Below are the band gap and mean nearest-neighbour distance of 8 films with (110) faces that contain thallium. All values were calculated with PBE in GPAW.

```
crystal        crystal structure                     film  band gap (eV)  mean nearest-neighbour distance (Å)
Tl2BiAs(110)                   –   9 Å, Bi at the surface           0.00                                 2.76
NaTl(110)              CsCl type                   16.3 Å           0.00                                 3.35
CsTl2I3(110)                   –  10 Å, Tl at the surface           1.77                                 3.76
Tl2AsP(110)                    –    9 Å, P at the surface           0.36                                 2.66
InTl(110)                   Imma                    8.4 Å           0.00                                 3.31
CsTlBrCl(110)               P4mm                    3.4 Å           3.20                                 3.13
TlAs(110)                      –   9 Å, As at the surface           0.28                                 2.72
CsTlI2(110)                    –  11 Å, Tl at the surface           2.75                                 3.56
```

No clear connection between the mean nearest-neighbour distance and the band gap can be seen in this table. The largest mean nearest-neighbour distance belongs to CsTl2I3(110), at 3.76 Å, while Tl2AsP(110) has the smallest, at 2.66 Å.